Computed defect formation energy and gap between filled and empty levels of selected tellurium interstitials

For 11 tellurium interstitials, the defect formation energy and gap between filled and empty levels were calculated with PBE, using VASP 6.6.1, and are summarised in the table.

```
crystal     crystal structure                             defect  defect formation energy (eV)  gap between filled and empty levels (eV)
Ge2TeS                     Cm  Te interstitial, cell of 37 atoms                          1.92                                       0.0
ZnCdHgTe3                Imm2  Te interstitial, cell of 31 atoms                          1.54                                       0.1
NaAgTe                 P4/nmm  Te interstitial, cell of 25 atoms                          1.73                                       0.2
GeSb4Te7                P-3m1  Te interstitial, cell of 37 atoms                          1.34                                       0.3
Ge4TeSe2S                 R3m  Te interstitial, cell of 33 atoms                          1.85                                       0.4
CdTe              zinc blende  Te interstitial, cell of 33 atoms                          2.63                                       0.4
ZnCdTe2                  P3m1  Te interstitial, cell of 37 atoms                          1.56                                       0.5
Zn3TeSeS                 P3m1  Te interstitial, cell of 37 atoms                          2.42                                       0.5
ZnTe              zinc blende  Te interstitial, cell of 33 atoms                          2.60                                       0.9
Na2Te            antifluorite  Te interstitial, cell of 25 atoms                          1.39                                       1.2
Mg8TeSe3S4               P3m1  Te interstitial, cell of 49 atoms                          1.79                                       1.6
```

For the crystals listed, the defect formation energy shows no clear dependence on the gap between filled and empty levels. The largest gap between filled and empty levels in the table is found for the Te interstitial in Mg8TeSe3S4 (1.6 eV), the smallest for the Te interstitial in Ge2TeS (0.0 eV). The defects are neutral, and their energies are given for atoms exchanged with the pure elements.